Crystals of space group Pmm2 and their volume per atom and density

This table gives volume per atom and density for 12 crystals of space group Pmm2. The values are not measured. They were calculated with AM05, using SIESTA. The mean atomic mass follows from the chemical formula alone, so it is not a calculated result.

| crystal | volume per atom (Å³) | density (g/cm³) | mean atomic mass (u) |
|---|---|---|---|
| YZr2Hf | 24.0 | 7.8 | 112 |
| AlIn3Sb4 | 33.6 | 5.3 | 107 |
| SiGe2Pb | 26.8 | 5.9 | 95 |
| YHfTi2 | 21.3 | 7.1 | 91 |
| In4As3P | 28.0 | 5.3 | 89 |
| YAgTeS | 24.9 | 6.0 | 89 |
| Ga4As3P | 22.4 | 4.9 | 67 |
| Al6Ni3PtRh2 | 12.7 | 8.1 | 62 |
| TiNbSiGe | 15.5 | 6.5 | 60 |
| V2GeSnH2 | 11.4 | 7.2 | 49 |
| Al4As3P | 22.5 | 3.4 | 45 |
| Si11C | 18.3 | 2.4 | 27 |

The largest volume per atom in the table belongs to AlIn3Sb4 (33.6 Å³), and the smallest to V2GeSnH2 (11.4 Å³). The volume per atom and the mean atomic mass tend to rise together: a larger volume per atom usually goes with a higher mean atomic mass. In4As3P and YZr2Hf do not follow this tendency. In4As3P has the larger volume per atom (28.0 Å³ against 24.0 Å³), but its mean atomic mass is lower (89 u against 112 u). The tendency also fails for Al4As3P and Al6Ni3PtRh2. Al4As3P has the larger volume per atom of the two (22.5 Å³ and 12.7 Å³), yet the mean atomic mass of Al4As3P, 45 u, is lower than the 62 u of Al6Ni3PtRh2. The series Al4As3P 22.5 Å³, Ga4As3P 22.4 Å³, In4As3P 28.0 Å³ differs in one element only, which moves down a group of the periodic table. Along the series the volume per atom goes up at some steps and down at others.